# Results for crystals that contain niobium: formation energy and volume per atom

The table covers 16 crystals that contain niobium. Its columns give the formation energy and volume per atom. Every value comes from a calculation with PBE in VASP.

\begin{tabular}{lrrr}
\hline
crystal & structure & formation energy (eV/atom) & volume per atom (Å³) \\
\hline
TaNb2C3 & Cm & -0.213 & 11.623 \\
NbWCN & P3m1 & -0.407 & 10.912 \\
NbReP & Pnma & -0.549 & 14.797 \\
HfNbSiC & R3m & -0.583 & 14.898 \\
NbMoSe4 & Cmmm & -0.437 & 22.640 \\
NbRu2WO8 & P2/m & -1.671 & 11.295 \\
NbAl9W2 & P-1 & -0.230 & 15.465 \\
Ca2ScNbO6 & I4/m & -3.116 & 12.622 \\
Nb2Cu3Ag & R-3m & 0.264 & 14.964 \\
NbNO & C2/m & -1.761 & 13.719 \\
NbCo2 & CdI2 type & 0.254 & 13.651 \\
TiNb2N3 & P2/m & -1.251 & 10.411 \\
Ta3Nb3C2N4 & C2 & -0.889 & 11.783 \\
Ta3Nb3C4N2 & C2 & -0.518 & 12.021 \\
NbV4C5 & I4/mmm & -0.474 & 9.535 \\
HfNb2WO8 & Pmmm & -2.485 & 12.225 \\
\hline
\end{tabular}

Sorting by the volume per atom does not sort the formation energy in any clear way. The volume per atom is almost equal for Ta3Nb3C4N2 (12.021 Å³) and HfNb2WO8 (12.225 Å³). The formation energy is not: -0.518 eV/atom for Ta3Nb3C4N2, -2.485 eV/atom for HfNb2WO8.